Calculated Young's modulus and elastic constant C33 of crystals that contain palladium

Here we collect the Young's modulus and elastic constant C33 of 11 crystals that contain palladium. The values come from calculations with MACE-MPA-0, run in MACE 0.3.16. The mean atomic mass comes from the chemical formula, not from the calculations.

```
crystal      structure  mean atomic mass (u)  Young's modulus (GPa)  C33 (GPa)
CoPdSi4       I4_1/amd                  46.3                     56        184
CoPdRuSi6         I4mm                  48.3                     89        205
PdIrRuSi6         P3m1                  63.1                     53        199
Mn2Ni3Pd3N2       P4mm                  63.3                    141        220
Co4Pd           I4/mmm                  68.4                    240        260
FeNi2Pd            R3m                  69.9                    207        352
Co2NiPd           R-3m                  70.7                    203        306
SrFePdGe2        I-4m2                  79.0                     94        101
HfCoPdSi2        I-4m2                  80.0                    188        332
CuPdSn2           P3m1                 101.8                     63        140
FePdIr6         P4/mmm                 164.4                    425        494
```

Crystals with a higher Young's modulus mostly have a higher elastic constant C33 as well. SrFePdGe2 and PdIrRuSi6 break the pattern. The Young's modulus is 94 GPa for SrFePdGe2 and 53 GPa for PdIrRuSi6. The elastic constant C33 is 101 GPa for SrFePdGe2 and 199 GPa for PdIrRuSi6, so that of SrFePdGe2 is lower.